Each row holds one of 9 films with (010) faces, with its surface energy, mean nearest-neighbour distance and work function as calculated by PBEsol in GPAW.

| crystal | crystal structure | film | surface energy (J/m²) | mean nearest-neighbour distance (Å) | work function (eV) |
|---|---|---|---|---|---|
| Al5InN6(010) | C2/m | 4.4 Å | 3.7 | 2.03 | 4.46 |
| TiSi2(010) | Fddd | 12.3 Å | 2.2 | 2.51 | 4.64 |
| NiPtSiGe(010) | Pmc2_1 | 17.6 Å | 2.1 | 2.35 | 4.77 |
| HfTiGe2(010) | Amm2 | 5.7 Å | 1.8 | 2.67 | 4.09 |
| TiPtGe2(010) | Pmc2_1 | 6.4 Å | 1.5 | 2.50 | 4.84 |
| Si4GeC(010) | Imm2 | 5.4 Å | 1.2 | 2.15 | 5.11 |
| PdSn(010) | Pnma | 5.9 Å | 1.2 | 2.64 | 4.38 |
| Ca2GaSb(010) | Amm2 | 4.6 Å | 0.9 | 2.86 | 3.24 |
| PdSeS(010) | P2_1/c | 8.6 Å | 0.6 | 2.26 | 4.80 |

Si4GeC(010) has the largest work function in the table, at 5.11 eV, and Ca2GaSb(010) has the smallest, at 3.24 eV. The data show a tendency for the work function to fall as the mean nearest-neighbour distance rises, so crystals with a larger mean nearest-neighbour distance mostly show a smaller work function.

TiPtGe2(010) breaks the pattern relative to Al5InN6(010). Its mean nearest-neighbour distance is larger (2.50 Å against 2.03 Å), while its work function is larger (4.84 eV against 4.46 eV). For the 3 crystals that contain silicon, the work function averages 4.84 eV, compared with 4.30 eV for the rest.